Below are calculated values for 10 crystals of space group I4mm that contain oxygen. The table gives the elastic constant C11, longitudinal speed of sound, elastic constant C12 and elastic constant C44, computed with MACE-MPA-0 in MACE. The calculations give no answer on whether all these crystals can be made. Some of them are only hypothetical.

```
crystal    C11 (GPa)  longitudinal speed of sound (km/s)  C12 (GPa)  C44 (GPa)
HfTi2N2O      421.19                                 6.8        185       76.3
HfTiN2O       166.16                                 5.7        135       22.9
ZrNbPb2O6     171.96                                 4.3         96       16.1
BaSrIrO4      171.03                                 4.8         83       41.7
Li6PbO5       139.52                                 5.7         67       32.1
LaBiTeO2      143.26                                 3.7         54        8.4
KLi2CuO2       67.35                                 4.8         37        7.6
BaCa3Sb2O      78.61                                 4.1         31       18.0
Rb6PbO5        61.92                                 3.3         27       13.8
NaLi2CuO2     100.42                                 5.7         22       18.3
```

Of all crystals in the table, HfTi2N2O has the highest longitudinal speed of sound and Rb6PbO5 the lowest. The elastic constant C44 and the longitudinal speed of sound tend to rise together. A higher elastic constant C44 usually comes with a higher longitudinal speed of sound.

Compare BaSrIrO4 with NaLi2CuO2. The elastic constant C44 is 41.7 GPa for BaSrIrO4 and 18.3 GPa for NaLi2CuO2. The longitudinal speed of sound is 4.8 km/s for BaSrIrO4 and 5.7 km/s for NaLi2CuO2, so it is lower for the crystal with the higher elastic constant C44. Likewise, BaCa3Sb2O and KLi2CuO2 run against the tendency. For BaCa3Sb2O, the elastic constant C44 is 18.0 GPa and the longitudinal speed of sound is 4.1 km/s. For KLi2CuO2, the values are 7.6 GPa and 4.8 km/s. So BaCa3Sb2O has the higher elastic constant C44 but the lower longitudinal speed of sound.